### Computed shear modulus, bulk modulus and maximum zone-centre phonon frequency without LO shift for crystals that contain tantalum

The table that follows reports the shear modulus, bulk modulus and maximum zone-centre phonon frequency without LO shift of 11 crystals that contain tantalum, each calculated with PET-OMat-S in UPET 0.3.1.

| crystal | structure | shear modulus (GPa) | bulk modulus (GPa) | max. phonon at Γ, no LO shift (cm⁻¹) |
|---|---|---|---|---|
| TiTaAl4 | Amm2 | 70 | 119.5 | 342.8 |
| TiTa3Ru4 | Cmmm | 78 | 236.9 | 256.9 |
| TaRh | P4/nmm | 57 | 205.7 | 196.9 |
| HfTa3C4 | Pmmm | 185 | 290.6 | 661.7 |
| TaNb5N6 | Pmm2 | 214 | 320.9 | 648.1 |
| TaW2Ge6 | C222 | 90 | 159.3 | 248.8 |
| Ta3NbN4 | Pmm2 | 219 | 337.0 | 612.3 |
| TaSbO5 | Pmc2_1 | 71 | 180.3 | 956.8 |
| Hf2Ta3 | C2/m | 32 | 135.2 | 129.3 |
| Ta3V3Sb2 | Pmm2 | 70 | 161.1 | 249.7 |
| TaNb2C3 | Amm2 | 92 | 267.1 | 515.1 |

Crystals with a higher maximum zone-centre phonon frequency without LO shift tend to have a higher shear modulus as well. The trend does not hold for TiTaAl4 and TaW2Ge6. Although the maximum zone-centre phonon frequency without LO shift of TiTaAl4, 342.8 cm⁻¹, is higher than that of TaW2Ge6, 248.8 cm⁻¹, its shear modulus is lower, at 70 GPa against 90 GPa.